## Results for crystals that contain manganese: degree of spin polarisation near the Fermi level and maximum atomic spin moment

The table below lists the degree of spin polarisation near the Fermi level and maximum atomic spin moment of 13 crystals that contain manganese, calculated with optB88-vdW in VASP. Before these calculations, the structures had been relaxed with another method, PBEsol. You do not need a calculation for the mean atomic mass: it is determined by the formula alone.

| crystal | structure | degree of spin polarisation (%) | mean atomic mass (u) | max. spin moment of an atom (μB) |
|---|---|---|---|---|
| Mn2CdNi4Si | R-3m | 17.57 | 60.64 | 3.259 |
| MgMn2Ni4Si | R-3m | 24.44 | 49.63 | 3.254 |
| MnFe2Co5Pt2 | P4mm | 17.02 | 85.15 | 2.673 |
| Mn3Co3Ni2N2 | P4mm | 29.47 | 48.70 | 2.491 |
| MnCo3Sn3Pb | R3 | 51.51 | 99.38 | 2.456 |
| MnCoNi2 | P2/m | 3.31 | 57.81 | 2.386 |
| MnFe3 | P4/mmm | 42.04 | 55.62 | 2.224 |
| Mn4AlGaC2 | P-6m2 | 22.02 | 42.56 | 1.687 |
| MnRhB2P2 | Pm | 15.49 | 40.24 | 1.621 |
| VMnB2 | Amm2 | 33.02 | 31.88 | 1.334 |
| MnSi | P2_13 | 39.73 | 41.51 | 0.956 |
| Mn2Fe2Co | Cm | 10.10 | 56.10 | 0.927 |
| Mn3AlN | Pm-3m | 25.31 | 41.16 | 0.909 |

The highest degree of spin polarisation near the Fermi level in the table belongs to MnCo3Sn3Pb and the lowest degree of spin polarisation near the Fermi level to MnCoNi2. If you sort the crystals by mean atomic mass, the degree of spin polarisation near the Fermi level column shows no clear pattern. MnFe3 (mean atomic mass 55.62 u, degree of spin polarisation near the Fermi level 42.04 %) and Mn2Fe2Co (mean atomic mass 56.10 u, degree of spin polarisation near the Fermi level 10.10 %) show that two crystals with nearly equal mean atomic mass can differ clearly in degree of spin polarisation near the Fermi level.